For 14 films that contain phosphorus I calculated the surface energy and band gap with LDA, using VASP, and collected the results below.

\begin{tabular}{lrrrr}
\hline
crystal & crystal structure & film & surface energy (J/m²) & band gap (eV) \\
\hline
Al2In3AsP4(11-20) & R3m & 8.1 Å & 0.8 & 1.250 \\
MoP(10-10) & NiAs type & 8.3 Å & 1.9 & 0.000 \\
Ta2AsP(010) & Imm2 & 10.1 Å & 3.0 & 0.000 \\
RuP4(001) & P-1 & 4.6 Å & 1.7 & 0.000 \\
Mo2P2O(0001) & R-3m & 6.2 Å & 1.2 & 0.000 \\
Al3In2As3P2(11-20) & R3m & 8.1 Å & 0.8 & 1.102 \\
GaAlP2(11-20) & P3m1 & 5.7 Å & 1.0 & 1.071 \\
InP(10-10) & wurtzite & 3.6 Å & 0.6 & 1.714 \\
AlIn2As2P(010) & Cm & 6.2 Å & 0.8 & 0.398 \\
GaPO4(110) & C222\_1 & 4.8 Å & 0.7 & 4.372 \\
AlP(10-10) & wurtzite & 16.6 Å & 1.0 & 1.688 \\
AlGa2P3(11-20) & P3m1 & 5.7 Å & 1.1 & 0.302 \\
Ba2PCl(11-20) & R-3m & 6.8 Å & 0.8 & 0.406 \\
NbP(110) & I4\_1md & 4.7 Å & 2.4 & 0.000 \\
\hline
\end{tabular}

Band gap and surface energy tend to move in opposite directions here. The crystals with a larger band gap mostly show a lower surface energy. AlP(10-10) and AlIn2As2P(010) go against this. AlP(10-10) has the larger band gap of the two (1.688 eV against 0.398 eV), yet its surface energy is higher: 1.0 J/m² against 0.8 J/m². Mean surface energy: 0.8 J/m² for the 4 crystals that contain indium, 1.5 J/m² for all others.